Crystals of space group Immm that contain silicon, maximum zone-centre phonon frequency without LO shift and density

Below are the maximum zone-centre phonon frequency without LO shift and density for 7 crystals of space group Immm that contain silicon. I computed every value with PET-OMat-S in UPET 0.3.1.

| crystal | max. phonon at Γ, no LO shift (cm⁻¹) | density (g/cm³) |
|---|---|---|
| Si3GeO8 | 876.79 | 4.7 |
| TiVSi2 | 401.42 | 4.7 |
| Co3Ni2Si10 | 387.30 | 4.9 |
| TiNbSi2 | 386.35 | 5.3 |
| Ni2IrSi6 | 385.36 | 6.3 |
| TiTaSi2 | 382.72 | 7.7 |
| HfNbSi2 | 362.72 | 8.1 |

I see a tendency for the maximum zone-centre phonon frequency without LO shift to be lower where the density is higher. Going down the group in the series TiVSi2 401.42 cm⁻¹, TiNbSi2 386.35 cm⁻¹, TiTaSi2 382.72 cm⁻¹, the maximum zone-centre phonon frequency without LO shift falls at each step.